The table lists the mean nearest-neighbour distance, formation energy and density of 8 crystals of space group P4/mmm, calculated with MS2 in GPAW 26.7.0. The mean atomic mass is determined by the formula and requires no calculation.

```
crystal  mean nearest-neighbour distance (Å)  formation energy (eV/atom)  density (g/cm³)  mean atomic mass (u)
GaHF2                                 1.8117                     -1.5525             3.57                    27
ScHF2                                 1.9824                     -2.7208             2.20                    21
HfTeF2                                2.2369                     -2.3460             6.09                    86
ScInN2                                2.2826                     -0.8802             6.50                    47
FeNi                                  2.4963                     -0.0821             8.64                    57
TiCo2Ir                               2.5771                     -0.4544            12.21                    89
TaIr                                  2.7809                     -0.5845            19.92                   187
TaAu                                  2.8714                     -0.0775            18.45                   189
```

In general, the mean nearest-neighbour distance is larger where the density is higher. Contrary to this tendency, the mean nearest-neighbour distance of GaHF2 (1.8117 Å) is smaller than that of ScHF2 (1.9824 Å), even though the density of GaHF2 (3.57 g/cm³) is higher than that of ScHF2 (2.20 g/cm³). The largest and smallest values of the mean nearest-neighbour distance are those of TaAu (2.8714 Å) and GaHF2 (1.8117 Å).